Point defects in crystals that contain indium: distance to the site's neighbours, change in volume per atom and density of states near the Fermi level

The table lists 10 point defects in crystals that contain indium with their distance to the site's neighbours, change in volume per atom and density of states near the Fermi level. All values come from PBEsol calculations run in VASP.

| crystal | crystal structure | defect | mean distance to neighbours (Å) | change in volume (%) | DOS within 0.4 eV of the Fermi level (states/eV per atom) |
|---|---|---|---|---|---|
| In4Sb3N | P-4m2 | 25% Cd | 2.353 | −1.64 | 0.228 |
| InFe2Sb | P-6m2 | 11.1% P | 2.446 | −1.60 | 0.855 |
| In3AsPN | P3m1 | 11.1% O | 2.526 | 1.42 | 0.109 |
| InAuTe2 | R3m | 25% Si | 2.701 | −2.02 | 0.284 |
| GaInSbP | P3m1 | 25% Sn | 2.711 | 0.80 | 0.269 |
| In2AsP | R-3m | 25% Si | 2.824 | −0.35 | 0.441 |
| InAu3 | Pmmn | 25% Cd | 2.927 | −0.56 | 0.308 |
| CaIn2 | P6_3/mmc | 25% Ga, −2.4% biaxial strain in the (0001) plane | 2.954 | −2.49 | 0.180 |
| RbIn6Ag4 | P-6m2 | 12.5% Hg | 2.987 | 1.84 | 0.338 |
| Al2In | CdI2 type | Cd-doped, cell of 27 atoms | 3.060 | 1.21 | 0.408 |

InFe2Sb with 11.1% P has the highest density of states near the Fermi level here, 0.855 states/eV per atom. In3AsPN with 11.1% O has the lowest, 0.109 states/eV per atom. Does the density of states near the Fermi level follow the distance to the site's neighbours? In this table, not in any clear way.